This table lists the band gaps of 8 crystals of two elements, which I calculated with HSE06 in VASP 6.6.1. The structures used here had already been relaxed with r2SCAN. Note on the mean atomic mass: it is derived from the formula, not from the calculations.

| crystal | mean atomic mass (u) | band gap (eV) |
|---|---|---|
| B6O (R-3m) | 11.6 | 2.80 |
| MgC2 (rutile) | 16.1 | 3.79 |
| Ga2O3 (R-3c) | 37.5 | 4.55 |
| VCr (CsCl type) | 51.5 | 0.00 |
| BaSi2 (CdI2 type) | 64.5 | 0.00 |
| Mg2Pb (antifluorite) | 85.3 | 0.23 |
| GaRu3 (Cu3Au type) | 93.2 | 0.00 |
| HfSi (Cmcm) | 103.3 | 0.00 |

The mean atomic mass and the band gap tend to run against each other: where the mean atomic mass is higher, the band gap is mostly smaller. Compare Ga2O3 with B6O. With 37.5 u against 11.6 u, Ga2O3 has a higher mean atomic mass, yet its band gap of 4.55 eV is larger than the 2.80 eV of B6O. I see the same kind of exception for Mg2Pb and VCr. With 85.3 u, Mg2Pb has a higher mean atomic mass than VCr with 51.5 u, but its band gap of 0.23 eV is larger than the 0.00 eV of VCr.